## Table of density of states near the Fermi level, maximum shift of a host atom, defect formation energy and outward shift of the neighbours for nitrogen vacancies

Calculations with PBEsol in the unnamed plane-wave code give the density of states near the Fermi level, maximum shift of a host atom, defect formation energy and outward shift of the neighbours of the 9 nitrogen vacancies shown in the table.

| crystal | crystal structure | defect | DOS within 0.4 eV of the Fermi level (states/eV per atom) | max. shift of a host atom (Å) | defect formation energy (eV) | mean outward shift of neighbours (Å) |
|---|---|---|---|---|---|---|
| InN | rock salt | N vacancy, cell of 31 atoms | 0.09 | 0.018 | 1.323 | 0.018 |
| ZrHfCN | P4/mmm | N vacancy, cell of 31 atoms | 0.24 | 0.091 | 3.756 | 0.084 |
| Zr2HfN3 | Cm | N vacancy (site 6 of 6), cell of 35 atoms | 0.28 | 0.087 | 3.560 | 0.037 |
| HfNbCN | R3m | N vacancy, cell of 27 atoms | 0.34 | 0.081 | 2.373 | 0.061 |
| TiNbCN | R3m | N vacancy, cell of 27 atoms | 0.37 | 0.094 | 2.042 | 0.071 |
| ZrTi5N6 | C2/m | N vacancy (next to 5 Ti and 1 Zr), cell of 35 atoms | 0.40 | 0.111 | 2.804 | 0.089 |
| WMo7N8 | Pmm2 | N vacancy (site 3 of 4), cell of 31 atoms | 0.41 | 0.056 | 1.686 | −0.006 |
| Ti7NbN8 | C2/m | N vacancy (site 3 of 4), cell of 31 atoms | 0.42 | 0.073 | 2.589 | 0.059 |
| PaN | rock salt | N vacancy, cell of 31 atoms | 1.04 | 0.006 | 1.133 | 0.006 |

As a rule, though not without exception, a crystal with a larger maximum shift of a host atom also has a larger outward shift of the neighbours. An exception: the N vacancy in Zr2HfN3 has a larger maximum shift of a host atom than the N vacancy in HfNbCN (0.087 Å and 0.081 Å), but the outward shift of the neighbours of the N vacancy in Zr2HfN3, 0.037 Å, is smaller than that of the N vacancy in HfNbCN, 0.061 Å.